# Table of calculated maximum shift of a host atom, outward shift of the neighbours and defect formation energy: selenium vacancies

Listed below are 9 selenium vacancies together with their maximum shift of a host atom, outward shift of the neighbours and defect formation energy. Each value comes from a calculation with PBEsol in GPAW 26.7.0.

```json
[
  {"crystal": "CaSeO4", "crystal structure": "I4_1/a", "defect": "Se vacancy, cell of 23 atoms", "max. shift of a host atom (Å)": 1.25, "mean outward shift of neighbours (Å)": -0.33, "defect formation energy (eV)": 6.165},
  {"crystal": "Ga5CuSe8", "crystal structure": "P-42m", "defect": "Se vacancy (next to 3 Ga), cell of 27 atoms", "max. shift of a host atom (Å)": 0.70, "mean outward shift of neighbours (Å)": -0.35, "defect formation energy (eV)": 2.536},
  {"crystal": "Ge3TeSeS", "crystal structure": "Cm", "defect": "Se vacancy, cell of 23 atoms", "max. shift of a host atom (Å)": 0.53, "mean outward shift of neighbours (Å)": -0.23, "defect formation energy (eV)": 2.440},
  {"crystal": "Cu3Se2", "crystal structure": "P-42_1m", "defect": "Se vacancy, cell of 29 atoms", "max. shift of a host atom (Å)": 0.44, "mean outward shift of neighbours (Å)": 0.14, "defect formation energy (eV)": 1.884},
  {"crystal": "InCuSeS", "crystal structure": "Pmm2", "defect": "Se vacancy, cell of 31 atoms", "max. shift of a host atom (Å)": 0.53, "mean outward shift of neighbours (Å)": 0.03, "defect formation energy (eV)": 1.773},
  {"crystal": "TeSe5", "crystal structure": "P1", "defect": "Se vacancy (site 5 of 5), cell of 29 atoms", "max. shift of a host atom (Å)": 0.23, "mean outward shift of neighbours (Å)": -0.17, "defect formation energy (eV)": 1.037},
  {"crystal": "CuSe2", "crystal structure": "Pa-3", "defect": "Se vacancy, cell of 23 atoms", "max. shift of a host atom (Å)": 0.14, "mean outward shift of neighbours (Å)": 0.09, "defect formation energy (eV)": 0.981},
  {"crystal": "Al2Se3", "crystal structure": "Cc", "defect": "Se vacancy (site 1 of 3), cell of 29 atoms", "max. shift of a host atom (Å)": 0.51, "mean outward shift of neighbours (Å)": -0.40, "defect formation energy (eV)": 0.633},
  {"crystal": "Ge2Se3S", "crystal structure": "–", "defect": "Se vacancy (site 3 of 3), sheet, cell of 35 atoms", "max. shift of a host atom (Å)": 0.28, "mean outward shift of neighbours (Å)": 0.27, "defect formation energy (eV)": 0.046}
]
```

In most cases, a larger maximum shift of a host atom goes together with a higher defect formation energy. One exception: the Se vacancy in Al2Se3 has a larger maximum shift of a host atom than the Se vacancy in TeSe5 (0.51 Å against 0.23 Å), while the defect formation energy of the Se vacancy in Al2Se3 is lower (0.633 eV against 1.037 eV). The Se vacancy in Ge2Se3S and the Se vacancy in CuSe2 likewise go against the tendency. With a maximum shift of a host atom of 0.28 Å, the Se vacancy in Ge2Se3S is above the Se vacancy in CuSe2 at 0.14 Å. Even so, the defect formation energy of the Se vacancy in Ge2Se3S is lower: 0.046 eV against 0.981 eV. The highest defect formation energy in the table belongs to the Se vacancy in CaSeO4 (6.165 eV), and the lowest belongs to the Se vacancy in Ge2Se3S (0.046 eV).